### Calculated band gap, surface energy and net spin moment per atom for films with (11-20) faces

Below are band gap, surface energy and net spin moment per atom for 6 films with (11-20) faces. Every value comes from PBEsol calculations done in Quantum ESPRESSO 7.5.

```json
[
  {"crystal": "Mn2SeS(11-20)", "crystal structure": "P3m1", "film": "4.0 Å", "band gap (eV)": 0.27, "surface energy (J/m²)": 0.4, "net moment per atom (μB)": 2.499},
  {"crystal": "AlCoRh(11-20)", "crystal structure": "P3m1", "film": "5.4 Å", "band gap (eV)": 0.00, "surface energy (J/m²)": 2.2, "net moment per atom (μB)": 0.640},
  {"crystal": "MnAsO3(11-20)", "crystal structure": "R3m", "film": "5.5 Å", "band gap (eV)": 0.00, "surface energy (J/m²)": 0.7, "net moment per atom (μB)": 0.800},
  {"crystal": "VSe(11-20)", "crystal structure": "NiAs type", "film": "3.6 Å", "band gap (eV)": 0.00, "surface energy (J/m²)": 0.4, "net moment per atom (μB)": 1.113},
  {"crystal": "NiCu(11-20)", "crystal structure": "R-3m", "film": "4.9 Å", "band gap (eV)": 0.00, "surface energy (J/m²)": 2.5, "net moment per atom (μB)": 0.196},
  {"crystal": "CoCu(11-20)", "crystal structure": "R-3m", "film": "8.6 Å", "band gap (eV)": 0.00, "surface energy (J/m²)": 2.4, "net moment per atom (μB)": 0.855}
]
```

On the whole, surface energy and net spin moment per atom move in opposite directions. Where the surface energy is higher, the net spin moment per atom is mostly smaller. Not every pair follows the tendency. The surface energy of CoCu(11-20) is higher than that of AlCoRh(11-20) (2.4 J/m² versus 2.2 J/m²), while its net spin moment per atom of 0.855 μB is larger than the 0.640 μB of AlCoRh(11-20).